Exercise: formation energy, minimum optical phonon frequency, maximum zone-centre phonon frequency without LO shift and volume per atom for crystals that contain calcium

The table lists the formation energy, minimum optical phonon frequency, maximum zone-centre phonon frequency without LO shift and volume per atom of 10 crystals that contain calcium. All values were calculated with PET-OMAD-S in UPET 0.3.1.

| crystal | structure | formation energy (eV/atom) | min. optical phonon at Γ (cm⁻¹) | max. phonon at Γ, no LO shift (cm⁻¹) | volume per atom (Å³) |
|---|---|---|---|---|---|
| CaSc2Si2 | P4mm | -0.2649 | 79.93 | 382.27 | 28.903 |
| CaLaAg4Ge4 | C2/m | -0.4353 | 53.43 | 257.28 | 20.009 |
| CaZn2BiSb | Pmmm | -0.0360 | -75.51 | 262.26 | 28.157 |
| Ca6AlAu | C2/m | -0.1906 | -35.57 | 239.15 | 32.072 |
| CaAl2SiPb | P3m1 | -0.1648 | 65.39 | 320.57 | 23.646 |
| CaSi2 | R-3m | -0.4264 | 168.94 | 414.27 | 21.867 |
| CaSiAs2 | I-42d | -0.5573 | 41.78 | 411.90 | 23.565 |
| CaAl2 | cubic Laves | -0.3352 | 149.46 | 348.45 | 20.897 |
| Ca3LaGe8 | P-4m2 | -0.5087 | -47.62 | 263.73 | 22.978 |
| CaZn2Pb2 | P4/nmm | -0.1475 | -40.10 | 190.25 | 24.958 |

The minimum optical phonon frequency and the maximum zone-centre phonon frequency without LO shift mostly rise together. A crystal with a higher minimum optical phonon frequency usually has a higher maximum zone-centre phonon frequency without LO shift. The trend fails for CaLaAg4Ge4 and Ca3LaGe8. Their minimum optical phonon frequency values are 53.43 cm⁻¹ and -47.62 cm⁻¹. Their maximum zone-centre phonon frequency without LO shift values are 257.28 cm⁻¹ and 263.73 cm⁻¹. The maximum zone-centre phonon frequency without LO shift of CaLaAg4Ge4 is lower, although its minimum optical phonon frequency is higher. Another exception is Ca6AlAu compared with CaZn2BiSb. Its minimum optical phonon frequency is higher: -35.57 cm⁻¹, while CaZn2BiSb has -75.51 cm⁻¹. Still, its maximum zone-centre phonon frequency without LO shift of 239.15 cm⁻¹ is lower than the 262.26 cm⁻¹ of CaZn2BiSb. On average, the minimum optical phonon frequency is 89.01 cm⁻¹ for the crystals that contain silicon, of which there are 4. It is 0.68 cm⁻¹ for the rest. Of all the crystals, CaSi2 has the highest minimum optical phonon frequency. It is 168.94 cm⁻¹. At the other end stands CaZn2BiSb, with -75.51 cm⁻¹.

Negative entries in the phonon table are not negative frequencies. They stand for imaginary frequencies. An imaginary frequency shows that the structure is not stable in this form.